### Crystals of space group Pm: volume per atom, formation energy and density

Here we consider 10 crystals of space group Pm and report their volume per atom, formation energy and density, which were calculated at the PBE level with VASP. Unlike the other columns, the mean atomic mass is fixed by the formula and needs no calculation.

| crystal | mean atomic mass (u) | volume per atom (Å³) | formation energy (eV/atom) | density (g/cm³) |
|---|---|---|---|---|
| Si3Ge3N8 | 30 | 11.623 | −0.55 | 4.23 |
| FeCoNi2B4 | 34 | 7.923 | −0.33 | 7.22 |
| Al2GaBAs4 | 54 | 21.000 | −0.20 | 4.29 |
| Ba2Ca2LiMg3Zn4 | 58 | 26.351 | −0.12 | 3.66 |
| AlGaIn2AsP3 | 62 | 24.277 | −0.33 | 4.23 |
| W4Si7Ge | 84 | 13.896 | −0.27 | 10.00 |
| NiPd2PtSi4 | 72 | 14.462 | −0.55 | 8.31 |
| In6SbAs4P | 95 | 30.167 | −0.20 | 5.24 |
| Rb2Cd8As5P | 92 | 27.872 | −0.24 | 5.50 |
| SnPbTeS | 121 | 32.533 | −0.36 | 6.20 |

Crystals with a higher mean atomic mass tend to have a larger volume per atom as well. An example of an exception is provided by W4Si7Ge and Ba2Ca2LiMg3Zn4. The mean atomic mass is higher for W4Si7Ge (84 u) than for Ba2Ca2LiMg3Zn4 (58 u), but the volume per atom is smaller for W4Si7Ge, at 13.896 Å³ against 26.351 Å³.